We report here the change in volume per atom, distance to the site's neighbours and substitution energy of 13 potassium-doped crystals. Each value comes from a MACE-MPA-0 calculation run in MACE 0.3.16.

\begin{tabular}{lrrrrr}
\hline
crystal & crystal structure & defect & change in volume (\%) & mean distance to neighbours (Å) & substitution energy (eV) \\
\hline
SrTiO3 & I4/mcm & K-doped, cell of 40 atoms & 5.9 & 2.3411 & 12.216 \\
SrRuO3 & Imma & K-doped, cell of 30 atoms & -0.4 & 2.7003 & 2.938 \\
Rb3CuO2 & P2\_1/c & K-doped, cell of 24 atoms & -0.7 & 2.8290 & -0.074 \\
RbH & rock salt & K-doped, cell of 54 atoms & -0.6 & 2.9002 & -0.037 \\
Ba2HfTiO6 & Fm-3m & K-doped, cell of 40 atoms & -0.6 & 2.9348 & 3.268 \\
Ba2MgB6O12 & R-3 & K-doped, cell of 42 atoms & 2.5 & 2.9906 & 3.646 \\
CsO2 & I4/mmm & K-doped, cell of 24 atoms & -3.1 & 2.9979 & 0.096 \\
CsOs2O6 & Fd-3m & K-doped, cell of 36 atoms & -0.6 & 3.1484 & 0.183 \\
CsRbH2 & P4/mmm & K-doped, cell of 32 atoms & -2.1 & 3.1539 & 0.123 \\
BaPd5 & P6/mmm & K-doped, cell of 36 atoms & -0.6 & 3.4368 & 2.293 \\
La5Pb3 & P6\_3/mcm & K-doped, cell of 32 atoms & 1.2 & 3.5086 & 1.185 \\
BaPtP & P2\_13 & K-doped, cell of 24 atoms & -0.4 & 3.7031 & 1.260 \\
SrTl & P4/mmm & K-doped, +2.4\% biaxial strain in the (001) plane, cell of 32 atoms & 0.3 & 3.8358 & 0.930 \\
\hline
\end{tabular}

There is a general tendency for the change in volume per atom to be larger in crystals whose substitution energy is higher. An exception is found in K-doped Ba2HfTiO6 and K-doped SrTl. The substitution energy is 3.268 eV for K-doped Ba2HfTiO6 and 0.930 eV for K-doped SrTl, so K-doped Ba2HfTiO6 has the higher substitution energy, while its change in volume per atom, −0.6 %, is smaller than that of K-doped SrTl, 0.3 %. Among the entries, 3 contain strontium. Their mean substitution energy is 5.361 eV, compared with 1.194 eV for the rest.

All defects considered are neutral. Their energies are given for atoms exchanged with the pure elements.